**Calculated effective electron mass and Debye temperature of crystals that contain tellurium**

For each of 8 crystals that contain tellurium, the effective electron mass and Debye temperature were calculated using LDA as implemented in CP2K, and the results are collected in the following table.

| crystal | structure | electron mass (mₑ) | elastic Debye temperature (K) |
|---|---|---|---|
| ScSbTe2Se | R3m | 0.682 | 240.1 |
| Al4TeSeS2 | Pm | 0.497 | 234.7 |
| B2Te5 | I4/m | 0.326 | 233.5 |
| In2Te5 | I4/m | 0.310 | 166.5 |
| Cs2HgSnTe4 | I-42m | 0.281 | 124.0 |
| K2Te | antifluorite | 0.281 | 156.5 |
| Zn4Te3Se | P-43m | 0.088 | 244.3 |
| Zn4Te3Se | Pmm2 | 0.088 | 244.1 |

We find no consistent trend linking the effective electron mass to the Debye temperature among the entries listed. Although the Debye temperature is nearly identical for ScSbTe2Se (240.1 K) and Zn4Te3Se (P-43m) (244.3 K), their effective electron masses differ markedly, at 0.682 mₑ and 0.088 mₑ. These results do not establish that every crystal considered can be produced, and a number of them remain purely hypothetical.